The data cover 18 antimony-doped crystals. Their change in volume per atom and density of states near the Fermi level were computed in the unnamed code at the HSE06 level.

| crystal | crystal structure | defect | change in volume (%) | DOS within 0.4 eV of the Fermi level (states/eV per atom) |
|---|---|---|---|---|
| Ti5Sn3 | P6_3/mcm | Sb-doped, cell of 32 atoms | -0.1 | 0.52 |
| TaC | rock salt | Sb-doped, cell of 54 atoms | 0.8 | 0.21 |
| Ag | P6_3/mmc | Sb-doped, cell of 36 atoms | 0.8 | 0.25 |
| Y5Si3 | P6_3/mcm | Sb-doped, cell of 32 atoms | 0.9 | 0.45 |
| Ti5Si3 | P6_3/mcm | Sb-doped, cell of 48 atoms | 1.2 | 0.42 |
| MnPt3 | Cu3Au type | Sb-doped, cell of 32 atoms | 1.2 | 0.43 |
| Hf2Ge | I4/mcm | Sb-doped, cell of 24 atoms | 1.6 | 0.28 |
| NbS | NiAs type | Sb-doped, cell of 48 atoms | 1.8 | 0.49 |
| AlNi | CsCl type | Sb-doped, cell of 32 atoms | 2.0 | 0.29 |
| HfSi2 | Cmcm | Sb-doped, cell of 30 atoms | 2.0 | 0.26 |
| Cu3AsS4 | I-42m | Sb-doped, cell of 32 atoms | 2.1 | 0.08 |
| Fe | fcc | Sb-doped, cell of 27 atoms | 2.3 | 0.51 |
| RuO2 | Pa-3 | Sb-doped, cell of 24 atoms | 2.3 | 0.32 |
| Pd2Si | P-62m | Sb-doped, cell of 27 atoms | 2.5 | 0.14 |
| NbCr2 | cubic Laves | Sb-doped, cell of 24 atoms | 2.7 | 0.61 |
| Cr3Si | Pm-3n | Sb-doped, cell of 32 atoms | 3.1 | 0.47 |
| Nb3S4 | P6_3/m | Sb-doped, cell of 28 atoms | 4.9 | 0.14 |
| CoSi2 | fluorite | Sb-doped, cell of 24 atoms | 7.2 | 0.16 |

The density of states near the Fermi level and the change in volume per atom show no clear relation in this table. Sb-doped NbCr2 has the highest density of states near the Fermi level, with 0.61 states/eV per atom. Sb-doped Cu3AsS4 has the lowest, with 0.08 states/eV per atom.